The following table gives calculated maximum atomic spin moment and c-axis product of resistivity and mean free path for 16 crystals that contain cobalt. The calculations used PBEsol and were carried out with VASP 6.6.1.

```
crystal    structure  max. spin moment of an atom (μB)  c-axis product of resistivity and mean free path (×10⁻¹⁶ Ω m²)
FeCoPt          P3m1                              2.69                                                          11.125
CoNiPt2          R3m                              1.87                                                          10.848
CoNi2Pd        P-6m2                              1.78                                                           9.906
CoAu          P4/mmm                              1.70                                                           6.489
CoNi2Cu        P-6m2                              1.69                                                           6.514
CoNi2Ru         R-3m                              1.68                                                           7.558
CoNiCu          I4mm                              1.63                                                           8.053
CoNi2Cu         P3m1                              1.62                                                           9.243
CoNiCu2         R-3m                              1.57                                                          10.688
CoOs           P-3m1                              1.35                                                           5.425
InCo2Ni       I4/mmm                              1.33                                                           8.770
AlCoNiRh       I-4m2                              1.23                                                           9.352
Al2Co2Cu      I4/mmm                              1.19                                                          15.359
Co5Os            R32                              1.15                                                           5.673
Al3CoNiRh       P4mm                              0.41                                                          14.093
Al3CoNiRh       P3m1                              0.34                                                           9.663
```

The c-axis product of resistivity and mean free path ranges from 5.425 ×10⁻¹⁶ Ω m² for CoOs to 15.359 ×10⁻¹⁶ Ω m² for Al2Co2Cu. No systematic connection between the c-axis product of resistivity and mean free path and the maximum atomic spin moment is apparent in these data. The 4 crystals that contain aluminium have a mean c-axis product of resistivity and mean free path of 12.117 ×10⁻¹⁶ Ω m², compared with 8.358 ×10⁻¹⁶ Ω m² for the others.